## Table of electron affinity, ionisation energy and minimum direct gap for films that contain oxygen

I ran PBEsol+D3(BJ) calculations in SIESTA for 14 films that contain oxygen, and the table collects their electron affinity, ionisation energy and minimum direct gap. Structure relaxation was done earlier with PBEsol, and I kept those structures here.

| crystal | crystal structure | film | electron affinity (eV) | ionisation energy (eV) | minimum direct gap (eV) |
|---|---|---|---|---|---|
| Mg3ZnO4(010) | C2/m | 6.0 Å | 2.9 | 4.53 | 1.589 |
| In2Ag3BiO6(010) | C2/m | 15.3 Å | 3.4 | 4.99 | 1.648 |
| NaAlO2(11-20) | R-3m | 5.7 Å | 1.8 | 5.57 | 3.751 |
| Sb2O3(001) | Pccn | 5.4 Å | 5.5 | 5.87 | 0.416 |
| InGaZnO4(11-20) | R3m | 6.6 Å | 4.7 | 6.38 | 1.768 |
| MgGeO3(100) | Pnma | 7.7 Å | 4.5 | 6.43 | 1.978 |
| Si2N2O(010) | Cmc2_1 | 11.0 Å | 3.5 | 6.59 | 3.202 |
| Al2O3(100) | C2/m | 17.3 Å | 2.7 | 6.95 | 4.427 |
| AlGaO3(11-20) | R3c | 9.8 Å | 4.9 | 7.08 | 2.224 |
| Ga2O3(100) | C2/m | 6.0 Å | 4.9 | 7.08 | 2.187 |
| SnO2(100) | I4/m | 16.0 Å | 6.3 | 7.09 | 1.167 |
| GeO2(110) | rutile | 15.7 Å | 6.5 | 7.76 | 1.291 |
| SiO2(110) | C222_1 | 4.4 Å | 2.8 | 8.41 | 5.659 |
| SiGeO4(110) | I4_1md | 4.3 Å | 5.4 | 8.58 | 3.164 |

Of all entries, SiO2(110) has the largest minimum direct gap, at 5.659 eV, and Sb2O3(001) has the smallest, at 0.416 eV. Where the minimum direct gap is larger, the electron affinity is usually smaller.

One case against the trend: for SiGeO4(110) the minimum direct gap is 3.164 eV and the electron affinity is 5.4 eV, for Mg3ZnO4(010) the minimum direct gap is 1.589 eV and the electron affinity is 2.9 eV. The larger minimum direct gap here comes with the larger electron affinity. I also found AlGaO3(11-20) and In2Ag3BiO6(010) going against it. With 2.224 eV against 1.648 eV, AlGaO3(11-20) has a larger minimum direct gap than In2Ag3BiO6(010), while its electron affinity of 4.9 eV is larger than that of In2Ag3BiO6(010), which is 3.4 eV. Si2N2O(010) and SiGeO4(110) have nearly the same minimum direct gap (3.202 eV and 3.164 eV), but clearly different electron affinities (3.5 eV and 5.4 eV). Mean minimum direct gap: 4.008 eV for the 3 crystals that contain silicon, 2.041 eV for all others.